# Computed values for crystals with the spinel structure: density, mean nearest-neighbour distance and effective electron mass

For 7 crystals with the spinel structure, we collect here the density, mean nearest-neighbour distance and effective electron mass as calculated with PBE using SIESTA 5.4.2. The mean atomic mass is not a calculated result but follows directly from the chemical formula.

\begin{tabular}{lrrrr}
\hline
crystal & density (g/cm³) & mean nearest-neighbour distance (Å) & electron mass (mₑ) & mean atomic mass (u) \\
\hline
MgAl2S4 & 2.5 & 2.4471 & 0.386 & 29.5 \\
Mg2SiO4 & 3.4 & 1.8063 & 0.366 & 20.1 \\
MgAl2O4 & 3.4 & 1.9477 & 0.394 & 20.3 \\
Li2MoO4 & 3.7 & 1.9008 & 2.442 & 24.8 \\
MgAl2Se4 & 4.1 & 2.5875 & 0.364 & 56.3 \\
Mg2SnO4 & 4.6 & 2.0466 & 0.236 & 33.0 \\
Sc2CdO4 & 4.7 & 2.1473 & 0.350 & 38.0 \\
\hline
\end{tabular}

Broadly, crystals with a larger effective electron mass tend to have a lower density. Still, there are departures from the trend, such as Li2MoO4 and MgAl2S4. Here Li2MoO4 has the larger effective electron mass, at 2.442 mₑ against 0.386 mₑ, while its density is higher, at 3.7 g/cm³ against 2.5 g/cm³.